## Minimum direct gap and transverse speed of sound of crystals of space group Fm-3m that contain chlorine

The minimum direct gap and transverse speed of sound reported here for 8 crystals of space group Fm-3m that contain chlorine are calculated values. I obtained them with r2SCAN, as implemented in GPAW, and list them in the table.

| crystal | minimum direct gap (eV) | transverse speed of sound (km/s) |
|---|---|---|
| Rb2PbCl6 | 1.6 | 1.4 |
| K2PtCl6 | 2.0 | 1.7 |
| Rb2PtCl6 | 2.1 | 1.6 |
| Cs2PtCl6 | 2.3 | 1.3 |
| Rb2SnCl6 | 3.1 | 1.6 |
| Cs2NaInCl6 | 3.8 | 2.0 |
| Li6CdCl8 | 4.9 | 2.7 |
| Cs2NaYCl6 | 5.6 | 2.0 |

Crystals with a larger minimum direct gap tend to have a higher transverse speed of sound as well, although the trend is not strict. The trend breaks down for Cs2PtCl6 relative to K2PtCl6. Its minimum direct gap is larger, at 2.3 eV against 2.0 eV, but its transverse speed of sound is lower, at 1.3 km/s against 1.7 km/s. Splitting the table, the 3 crystals that contain rubidium average 1.5 km/s in transverse speed of sound, while the others average 1.9 km/s. The calculated transverse speed of sound is lowest for Cs2PtCl6, with 1.3 km/s, and highest for Li6CdCl8, with 2.7 km/s.